The following table summarises calculated densities of states near the Fermi level for 7 crystals of three elements, obtained with MS2 in GPAW. Structural relaxation had been carried out with rev-vdW-DF2 before the properties were calculated. The mean atomic mass listed in the table is obtained from the formula, not from the calculations.

<table>
<tr><th>crystal</th><th>structure</th><th>DOS within 0.2 eV of the Fermi level (states/eV per atom)</th><th>mean atomic mass (u)</th></tr>
<tr><td>Ga2Ge2S5</td><td>P-3m1</td><td>0.07</td><td>49.45</td></tr>
<tr><td>Ga2Ge2Te5</td><td>P-3m1</td><td>0.35</td><td>102.52</td></tr>
<tr><td>Si4GeC3</td><td>Pmm2</td><td>0.11</td><td>27.63</td></tr>
<tr><td>Te3SeC</td><td>Cm</td><td>0.27</td><td>94.76</td></tr>
<tr><td>CuAgSn2</td><td>P4mm</td><td>0.43</td><td>102.21</td></tr>
<tr><td>ZnSnSe2</td><td>P4mm</td><td>0.25</td><td>85.51</td></tr>
<tr><td>Ga2Ge2Se5</td><td>P-3m1</td><td>0.15</td><td>75.51</td></tr>
</table>

At 0.43 states/eV per atom, the density of states near the Fermi level of CuAgSn2 is highest among these crystals, and at 0.07 states/eV per atom, that of Ga2Ge2S5 is lowest. On the whole, the mean atomic mass follows the density of states near the Fermi level, with crystals of higher density of states near the Fermi level mostly showing a higher mean atomic mass. A counterexample is provided by Si4GeC3, whose density of states near the Fermi level of 0.11 states/eV per atom is higher than the 0.07 states/eV per atom of Ga2Ge2S5, while its mean atomic mass of 27.63 u is lower than that of Ga2Ge2S5, which is 49.45 u. Averaged over the 4 crystals that contain germanium, the density of states near the Fermi level is 0.17 states/eV per atom, compared with 0.32 states/eV per atom for the others. The density of states near the Fermi level increases monotonically along Ga2Ge2S5 0.07 states/eV per atom, Ga2Ge2Se5 0.15 states/eV per atom, Ga2Ge2Te5 0.35 states/eV per atom, in which one element is replaced by the next heavier member of its group.